Debye temperature, elastic constant C13, Poisson's ratio and elastic constant C33 of crystals that contain magnesium

We report the Debye temperature, elastic constant C13, Poisson's ratio and elastic constant C33 of 13 crystals that contain magnesium, calculated at the PBE level with VASP.

```
crystal      structure  elastic Debye temperature (K)  C13 (GPa)  Poisson's ratio  C33 (GPa)
Mg2SiGeO6           R3                            773         72            0.252     305.26
MgGeO3             R32                            688         89            0.263     334.99
MgZnGe2O6           R3                            570         76            0.301     255.61
Li2MgPbP2O8        P-3                            486         54            0.267     144.48
CaLiMg2         P4/mmm                            371         20            0.223      40.20
Mg2TeS          P4/mmm                            364         31            0.229     111.04
Mg3As2           P-3m1                            309         27            0.313      90.53
MgCd2SeS2         P3m1                            229         34            0.349      84.93
Mg4Te2SeS         P3m1                            223         29            0.345      62.27
Mg3Cd3Se5S        P3m1                            213         32            0.349      74.10
Mg3Te2Se          P3m1                            206         24            0.337      63.67
MgHgTeSe           R3m                            165         24            0.337      59.36
MgHgTe2         P6_3mc                            150         22            0.339      54.73
```

For the 5 crystals that contain selenium, the Poisson's ratio averages 0.343. The other crystals average 0.273. Crystals with a higher Poisson's ratio tend to have a lower Debye temperature. An exception appears for MgCd2SeS2 and MgHgTeSe, where MgCd2SeS2 has the higher Poisson's ratio (0.349 against 0.337) but a higher Debye temperature (229 K against 165 K).